## Mean nearest-neighbour distance, band gap and formation energy for a set of crystals that contain gallium

The table below lists the mean nearest-neighbour distance, band gap and formation energy of 12 crystals that contain gallium, as calculated with MS-PBEl in VASP.

| crystal | mean nearest-neighbour distance (Å) | band gap (eV) | formation energy (eV/atom) |
|---|---|---|---|
| GaB2Sb3 (Imm2) | 2.35 | 0.2 | 0.28 |
| GaB2As3 (Imm2) | 2.14 | 0.8 | -0.06 |
| GaHgTe2 (I4/mcm) | 2.85 | 0.0 | -0.09 |
| Ga4CuIr (I422) | 2.57 | 0.0 | -0.26 |
| GaB2P3 (Imm2) | 2.04 | 0.8 | -0.31 |
| NbGaN2 (P3m1) | 1.99 | 0.0 | -0.32 |
| Ga2CuAgTe2Se2 (C2) | 2.52 | 0.3 | -0.32 |
| Ga2CuAgSe4 (I-4) | 2.46 | 0.3 | -0.40 |
| AlGa2Ag3O6 (C2/m) | 1.99 | 1.0 | -1.43 |
| AlGa2Cu3O6 (C2/m) | 1.90 | 1.3 | -1.51 |
| Li3AlGa2O6 (P-31m) | 2.01 | 4.8 | -2.12 |
| Li3Al2GaO6 (Cm) | 1.79 | 1.8 | -2.25 |

In this set, the mean nearest-neighbour distance is largest for GaHgTe2 and smallest for Li3Al2GaO6, with values of 2.85 Å and 1.79 Å. Crystals with a larger mean nearest-neighbour distance mostly have a smaller band gap. An exception is found in GaB2As3 and NbGaN2: GaB2As3 has the larger mean nearest-neighbour distance of the two (2.14 Å against 1.99 Å), yet its band gap is larger than that of NbGaN2 (0.8 eV against 0.0 eV). The tendency is also not followed by Li3AlGa2O6 and AlGa2Cu3O6. For Li3AlGa2O6, the mean nearest-neighbour distance (2.01 Å) is larger than for AlGa2Cu3O6 (1.90 Å), but the band gap (4.8 eV) is larger than for AlGa2Cu3O6 (1.3 eV). Along GaB2P3 2.04 Å, GaB2As3 2.14 Å, GaB2Sb3 2.35 Å, where only one element moves down its group, each step is accompanied by a rise in the mean nearest-neighbour distance. For GaB2P3 and Li3AlGa2O6, the mean nearest-neighbour distance is almost equal (2.04 Å and 2.01 Å), while the band gap is clearly not (0.8 eV and 4.8 eV).